For 8 crystals of three elements, the maximum zone-centre phonon frequency without LO shift, minimum optical phonon frequency and formation energy were calculated with PET-OMat-S using UPET, and the results are collected below.

| crystal | structure | max. phonon at Γ, no LO shift (cm⁻¹) | min. optical phonon at Γ (cm⁻¹) | formation energy (eV/atom) |
|---|---|---|---|---|
| Nb3Mo2N5 | C2/m | 639.36 | -153 | -0.656 |
| YSc4N5 | Immm | 623.27 | 147 | -1.895 |
| NaLaSi4 | Pmmm | 446.81 | -67 | -0.229 |
| Li5AuCl6 | R3 | 371.88 | -36 | -1.655 |
| SiGeSn3 | R3m | 350.05 | 29 | 0.088 |
| SrAlGe | P-6m2 | 346.95 | 63 | -0.466 |
| Ni3Au2Sn2 | C2/m | 227.13 | 50 | -0.041 |
| Zn4AlGa7 | Amm2 | 219.30 | -29 | 0.027 |

Looking at the formation energy, YSc4N5 is at the low end of the table with -1.895 eV/atom and SiGeSn3 at the high end with 0.088 eV/atom. Crystals with a higher formation energy mostly have a lower maximum zone-centre phonon frequency without LO shift. SiGeSn3 and Ni3Au2Sn2 go against this: SiGeSn3 has a formation energy of 0.088 eV/atom and Ni3Au2Sn2 one of -0.041 eV/atom, but the maximum zone-centre phonon frequency without LO shift is 350.05 cm⁻¹ for SiGeSn3 and 227.13 cm⁻¹ for Ni3Au2Sn2, so that of SiGeSn3 is higher.

Imaginary phonon frequencies are shown in the table as negative numbers. Such a frequency means this form of the structure is not stable.